The following table gives quasiparticle mass enhancement, maximum instantaneous d-shell moment and maximum lasting d-shell moment for 8 crystals with the rock-salt structure. These are calculated values, obtained with w2dynamics at the PBEsol+DMFT level. Relaxed structures from r2SCAN served as the starting point for these calculations. The DMFT results are for the paramagnetic state at 600 K.

| crystal | mass enhancement | max. instantaneous moment of a d shell (μB) | max. lasting moment of a d shell (μB) |
|---|---|---|---|
| MoP | 1.26 | 1.825 | 0.344 |
| NbS | 1.20 | 1.773 | 0.245 |
| MoC | 1.11 | 1.734 | 0.108 |
| VC | 1.18 | 1.723 | 0.108 |
| NbB | 1.05 | 1.640 | 0.024 |
| NbN | 1.11 | 1.592 | 0.114 |
| NiSi | 1.11 | 0.968 | 0.024 |
| PdTe | 1.04 | 0.779 | 0.036 |

At the top of the range for quasiparticle mass enhancement is MoP, with 1.26. At the bottom is PdTe, with 1.04. There is a general tendency for the quasiparticle mass enhancement to be larger where the maximum instantaneous d-shell moment is larger. This does not hold for every pair. NbB has the larger maximum instantaneous d-shell moment (1.640 μB against 0.968 μB for NiSi), yet its quasiparticle mass enhancement is smaller: 1.05 against 1.11.